Below, the table shows the distance to the site's neighbours and maximum gap near the Fermi level of 15 point defects in crystals that contain yttrium, as we calculate them with PBE in Quantum ESPRESSO.

```json
[
  {"crystal": "Y2CBrN3", "crystal structure": "Cmmm", "defect": "16.7% O", "mean distance to neighbours (Å)": 1.2159, "max. gap near the Fermi level (eV)": 1.731},
  {"crystal": "LuYSi2O7", "crystal structure": "C2", "defect": "14.3% N", "mean distance to neighbours (Å)": 1.7123, "max. gap near the Fermi level (eV)": 3.357},
  {"crystal": "YGa6InN8", "crystal structure": "P-42m", "defect": "Si-doped, cell of 32 atoms", "mean distance to neighbours (Å)": 1.8081, "max. gap near the Fermi level (eV)": 1.135},
  {"crystal": "YAlO3", "crystal structure": "R-3c", "defect": "8.33% N", "mean distance to neighbours (Å)": 1.9430, "max. gap near the Fermi level (eV)": 3.676},
  {"crystal": "NaYZnN2", "crystal structure": "I4mm", "defect": "Sb-doped, cell of 25 atoms", "mean distance to neighbours (Å)": 2.0426, "max. gap near the Fermi level (eV)": 0.261},
  {"crystal": "Y2Sc2InN5", "crystal structure": "R3m", "defect": "12.5% Ti", "mean distance to neighbours (Å)": 2.2271, "max. gap near the Fermi level (eV)": 0.586},
  {"crystal": "YAgO2", "crystal structure": "P6_3/mmc", "defect": "Hg-doped, +1.2% biaxial strain in the (0001) plane, cell of 32 atoms", "mean distance to neighbours (Å)": 2.2703, "max. gap near the Fermi level (eV)": 1.373},
  {"crystal": "Y2Sc3In2N7", "crystal structure": "Imm2", "defect": "Zr-doped, cell of 28 atoms", "mean distance to neighbours (Å)": 2.2758, "max. gap near the Fermi level (eV)": 0.774},
  {"crystal": "Y2Sc2Al3N7", "crystal structure": "R-3m", "defect": "14.3% O", "mean distance to neighbours (Å)": 2.2818, "max. gap near the Fermi level (eV)": 0.424},
  {"crystal": "YScInN3", "crystal structure": "C2/m", "defect": "25% Ge", "mean distance to neighbours (Å)": 2.3060, "max. gap near the Fermi level (eV)": 0.977},
  {"crystal": "LaYTa2O8", "crystal structure": "P2", "defect": "P-doped, cell of 24 atoms", "mean distance to neighbours (Å)": 2.4353, "max. gap near the Fermi level (eV)": 1.250},
  {"crystal": "La3YO6", "crystal structure": "P3m1", "defect": "16.7% F", "mean distance to neighbours (Å)": 2.4595, "max. gap near the Fermi level (eV)": 3.025},
  {"crystal": "YScAlN3", "crystal structure": "P3m1", "defect": "3.7% Se", "mean distance to neighbours (Å)": 2.5404, "max. gap near the Fermi level (eV)": 0.429},
  {"crystal": "La5YO9", "crystal structure": "R3", "defect": "P-doped, cell of 30 atoms", "mean distance to neighbours (Å)": 2.7449, "max. gap near the Fermi level (eV)": 2.471},
  {"crystal": "Cs2NaYF6", "crystal structure": "Fm-3m", "defect": "16.7% S", "mean distance to neighbours (Å)": 2.7690, "max. gap near the Fermi level (eV)": 3.829}
]
```

The largest maximum gap near the Fermi level we find is that of Cs2NaYF6 with 16.7% S, 3.829 eV, and the smallest maximum gap near the Fermi level is that of Sb-doped NaYZnN2, 0.261 eV. In this table, the distance to the site's neighbours and the maximum gap near the Fermi level show no clear relation.